## Crystals that contain chlorine: density and band gap

The table below gives the density and band gap of 7 crystals that contain chlorine, which I calculated with PBE in the unnamed code.

| crystal | structure | density (g/cm³) | band gap (eV) |
|---|---|---|---|
| B3N2Cl | P6/mmm | 1.6 | 0.0 |
| NaCl | P-62m | 2.0 | 4.4 |
| Al3Cl | Cu3Au type | 2.3 | 0.0 |
| KBaCl3 | P6_3/mmc | 2.3 | 3.8 |
| CsPbCl3 | P4mm | 3.9 | 2.2 |
| SrInCl3 | R-3c | 2.9 | 2.3 |
| Cs3Cl2 | Pm-3m | 2.5 | 0.0 |

For these crystals, density and band gap appear unrelated.